Density, formation energy and band gap of crystals that contain oxygen: calculated values

Please find below the density, formation energy and band gap of 9 crystals that contain oxygen, which I calculated with PBE in VASP 6.6.1.

| crystal | density (g/cm³) | formation energy (eV/atom) | band gap (eV) |
|---|---|---|---|
| NdCoO3 (cubic perovskite) | 7.64 | -2.0849 | 0.000 |
| Sc2TiPbO6 (P4/mmm) | 5.68 | -2.1615 | 0.300 |
| IrRuMo2O8 (Cmmm) | 7.65 | -1.4223 | 0.000 |
| Al2InCuO4 (P-6m2) | 5.49 | -2.1099 | 0.000 |
| ScNbO4 (Pc) | 4.91 | -2.9884 | 2.586 |
| K3NaTa2Nb2O12 (P-4m2) | 5.61 | -2.6051 | 1.817 |
| YGa2BiO6 (R3) | 7.28 | -2.0673 | 2.792 |
| HfNbIr2O8 (C2/m) | 9.27 | -1.9154 | 0.000 |
| SrPbO3 (P3m1) | 7.33 | -1.5478 | 0.000 |

The density ranges from 4.91 g/cm³ for ScNbO4 to 9.27 g/cm³ for HfNbIr2O8. Crystals with a higher formation energy tend, on the whole, to have a higher density as well. An exception can be seen in IrRuMo2O8, whose formation energy (-1.4223 eV/atom) is higher than that of HfNbIr2O8 (-1.9154 eV/atom), while its density (7.65 g/cm³) is lower than that of HfNbIr2O8 (9.27 g/cm³).